Crystals that contain tantalum: density and Fermi velocity

19 crystals that contain tantalum are listed below with their density and Fermi velocity. All values were calculated with r2SCAN in the unnamed code.

| crystal | structure | density (g/cm³) | mean Fermi velocity (×10⁵ m/s) |
|---|---|---|---|
| TiTaSi2 | P-6m2 | 7.714 | 7.1 |
| HfTaSi2 | Pmmm | 10.505 | 6.3 |
| TaVW2 | P4/mmm | 15.862 | 5.7 |
| TaNb | CsCl type | 12.610 | 5.6 |
| TaWN2 | P-6m2 | 15.574 | 5.5 |
| TaN | NiAs type | 15.278 | 5.0 |
| TaMoN2 | Imm2 | 12.136 | 5.0 |
| Ta2CuRu | I4/mmm | 14.382 | 4.9 |
| TaAgPtRu | F-43m | 15.444 | 4.9 |
| TiTaAl2 | I4/mmm | 7.242 | 4.8 |
| TaNi2 | I4/mmm | 12.800 | 4.5 |
| TiTa | R-3m | 10.580 | 4.4 |
| TaWC2 | Pmm2 | 14.765 | 3.7 |
| TaCo2Ru | P4/mmm | 13.094 | 3.5 |
| Ta2SiC | Pmm2 | 11.564 | 3.4 |
| HfTaC | P3m1 | 13.795 | 3.3 |
| HfTaCu2 | P-6m2 | 12.609 | 3.0 |
| Ta2GaMo | Heusler | 13.254 | 2.9 |
| Ta2HgMo | Heusler | 15.377 | 2.6 |

Sorting by the Fermi velocity gives no recognizable order in the density. TiTaSi2 has the highest Fermi velocity in the table (7.1 ×10⁵ m/s), and Ta2HgMo has the lowest Fermi velocity (2.6 ×10⁵ m/s). Averaged over the 3 crystals that contain silicon, the Fermi velocity is 5.6 ×10⁵ m/s. Averaged over the others, it is 4.3 ×10⁵ m/s.